Band gap, electron affinity and ionisation energy of films that contain tin

This table gives calculated band gap, electron affinity and ionisation energy for 9 films that contain tin. All values come from HSE06 calculations that we run in the unnamed code. The calculations use crystal structures that we relax beforehand with PBE.

| crystal | crystal structure | film | band gap (eV) | electron affinity (eV) | ionisation energy (eV) |
|---|---|---|---|---|---|
| ZnSnN2(100) | Pca2_1 | 14.8 Å | 0.7 | 4.83 | 5.486 |
| Sn4PbTe2S3(11-20) | R3m | 8.6 Å | 1.4 | 3.40 | 4.817 |
| SnO2(100) | P4_2/nmc | 14.4 Å | 1.7 | 5.98 | 7.636 |
| HfSnO4(010) | Cmmm | 10.4 Å | 2.9 | 5.27 | 8.140 |
| Mg2SnO4(100) | Pbam | 5.2 Å | 3.5 | 4.24 | 7.725 |
| MgSnO3(11-20) | R-3 | 5.3 Å | 3.5 | 4.42 | 7.915 |
| Mg2TiSnO6(0001) | – | 9 Å, Sn at the surface | 3.6 | 3.04 | 6.628 |
| Sr2HfSnO6(100) | I4/m | 5.8 Å | 4.3 | 2.05 | 6.339 |
| RbTlSnF6(11-20) | P3m1 | 9.3 Å | 6.2 | 2.47 | 8.665 |

The electron affinity ranges from 2.05 eV for Sr2HfSnO6(100) up to 5.98 eV for SnO2(100). The band gap and the electron affinity mostly move in opposite directions: a larger band gap usually comes with a smaller electron affinity. The trend breaks for SnO2(100) and ZnSnN2(100). Although the band gap of SnO2(100) is larger (1.7 eV, compared with 0.7 eV for ZnSnN2(100)), the electron affinity of SnO2(100) is larger (5.98 eV, compared with 4.83 eV). We find a further exception in HfSnO4(010) and Sn4PbTe2S3(11-20). Although HfSnO4(010) has the larger band gap (2.9 eV for HfSnO4(010), 1.4 eV for Sn4PbTe2S3(11-20)), its electron affinity of 5.27 eV is larger than the 3.40 eV of Sn4PbTe2S3(11-20).